# Films with (010) faces compared by surface energy and mean nearest-neighbour distance

Calculations with PET-OMAD-S, run in UPET 0.3.1, provide the surface energy and mean nearest-neighbour distance of the 9 films with (010) faces in the table below.

```
crystal          crystal structure    film  surface energy (J/m²)  mean nearest-neighbour distance (Å)
CuSe2(010)                    Pnnm   6.1 Å                   0.18                                 2.41
PbF2(010)                     Pnma   7.7 Å                   0.28                                 2.35
Sc2GeTe3Se(010)               Imm2   8.8 Å                   0.36                                 2.70
Pb2SeS(010)                   C2/m   6.3 Å                   0.62                                 2.81
Li2O(010)                     Pnma   9.3 Å                   0.82                                 1.88
ScCu(010)                     Cmcm   9.9 Å                   1.10                                 2.62
PdPtSi2(010)                Pmn2_1  16.7 Å                   1.65                                 2.41
TiTaSi4(010)                P2_1/m   7.1 Å                   1.73                                 2.46
AlMo(010)                     Cmmm   8.7 Å                   2.06                                 2.61
```

The smallest mean nearest-neighbour distance belongs to Li2O(010) (1.88 Å), the largest mean nearest-neighbour distance to Pb2SeS(010) (2.81 Å). Knowing the surface energy of a crystal in this table tells us little about its mean nearest-neighbour distance.